## A computational survey of band gaps in crystals that contain gallium

The following table summarizes calculated band gaps for 14 crystals that contain gallium. The calculations employed HSE06@PBE as implemented in GPAW. The crystal structures were relaxed beforehand with PBEsol. Values of the mean atomic mass follow from the formula of each crystal and are not calculation results.

```
crystal,structure,mean atomic mass (u),band gap (eV)
Al2GaInSb4,Amm2,90.69,0.784
BaGaSnH,P3m1,81.69,0.864
Y2AlGaP4,Cm,49.80,1.580
Ga6Sb2AsP3,P1,69.14,1.270
GaB4P5,Cm,26.78,1.168
Al2GaAs3,Cc,58.08,2.078
NaGaS2,I-42d,39.21,3.625
Al2GaIn2P5,C2,50.82,2.353
AlGaO3,R3c,28.94,5.756
Zn3AlGa2In3O12,Cm,42.81,3.293
Al2GaN3,I4/mmm,27.62,3.889
Ga2InAsP2,I-4m2,65.19,1.561
AlGaIn2O6,P-6m2,42.23,3.498
GaAlAs2,Cc,61.64,1.678
```

A larger band gap is, for the most part, accompanied by a lower mean atomic mass. A counterexample is given by Al2GaIn2P5 and GaB4P5. With a band gap of 2.353 eV, Al2GaIn2P5 exceeds GaB4P5 (1.168 eV) in this respect, but its mean atomic mass, 50.82 u, is higher than the 26.78 u found for GaB4P5. Of all entries, AlGaO3 shows the largest band gap, 5.756 eV, whereas the band gap of Al2GaInSb4, 0.784 eV, is the smallest.